### Calculated mean nearest-neighbour distance, formation energy and minimum optical phonon frequency for crystals of four elements

This table collects calculated mean nearest-neighbour distance, formation energy and minimum optical phonon frequency for 9 crystals of four elements. The calculations used SevenNet-l3i5 and were carried out in SevenNet.

| crystal | mean nearest-neighbour distance (Å) | formation energy (eV/atom) | min. optical phonon at Γ (cm⁻¹) |
|---|---|---|---|
| Ni3Ir2RuSi3 (Amm2) | 2.33 | -0.576 | 85.57 |
| YScAl2O6 (Imm2) | 1.96 | -3.227 | -49.31 |
| Ag3Bi2SbS6 (P-3m1) | 2.80 | -0.203 | -58.74 |
| YAuSO (P3m1) | 2.23 | -1.343 | -113.63 |
| ZrTi2V2N5 (Immm) | 2.09 | -1.408 | -119.10 |
| TaNbAg2O6 (R-3) | 2.10 | -1.871 | -126.54 |
| Na2Ge2Br3Cl3 (P-4m2) | 2.86 | -1.015 | -155.69 |
| Sr3Ti2SnO9 (P4/mmm) | 2.14 | -2.817 | -178.38 |
| CsTi2InO6 (P4/mmm) | 2.11 | -2.163 | -222.96 |

The formation energy mostly increases along with the mean nearest-neighbour distance, with some exceptions. Compare Sr3Ti2SnO9 and ZrTi2V2N5: the mean nearest-neighbour distance is 2.14 Å for Sr3Ti2SnO9 and 2.09 Å for ZrTi2V2N5, so Sr3Ti2SnO9 has the larger mean nearest-neighbour distance. Its formation energy is nevertheless lower, at -2.817 eV/atom against -1.408 eV/atom. At -0.203 eV/atom, the formation energy of Ag3Bi2SbS6 is the highest in the set. The formation energy of YScAl2O6, -3.227 eV/atom, is the lowest. Splitting the table, the 5 crystals that contain oxygen give a mean formation energy of -2.284 eV/atom and the others a mean of -0.800 eV/atom.

Negative phonon frequencies in the table correspond to imaginary modes. They mark the structure as unstable in the form considered here.